**Table of band gap and effective electron mass: crystals that contain antimony**

The band gap and effective electron mass of 12 crystals that contain antimony were computed with GPAW 26.7.0, using GLLB-SC, and are shown in the following table. All structures come from a preceding relaxation carried out with PBE+D3(BJ).

```
crystal      structure  band gap (eV)  electron mass (mₑ)
CuBiSbCl          P3m1            0.9               0.301
BiSbI6              R3            3.4               0.538
CuSbP2Se6        P-31c            1.5               0.185
Sb2Te2ICl         P3m1            1.1               0.211
SbAsS3          Pmn2_1            1.7               0.553
Sb2IBrO2          P4mm            2.4               0.381
Sb2SeSI2        Pmc2_1            2.3               0.365
Sb2TeSeS           R3m            0.9               0.322
SbI3               R-3            3.1               0.536
Bi3SbTe3S3          Pm            0.6               0.234
SbAs7S12            Pm            1.6               0.381
Bi2Sb2Te5Se         Pm            0.5               0.122
```

The effective electron mass ranges from 0.122 mₑ for Bi2Sb2Te5Se to 0.553 mₑ for SbAsS3. There is a tendency for the band gap to be larger when the effective electron mass is larger. The tendency does not hold for CuBiSbCl and CuSbP2Se6. With 0.301 mₑ against 0.185 mₑ, CuBiSbCl has the larger effective electron mass, but with 0.9 eV against 1.5 eV, its band gap is smaller. The 4 crystals that contain tellurium have a mean effective electron mass of 0.222 mₑ. For the others, the mean is 0.405 mₑ.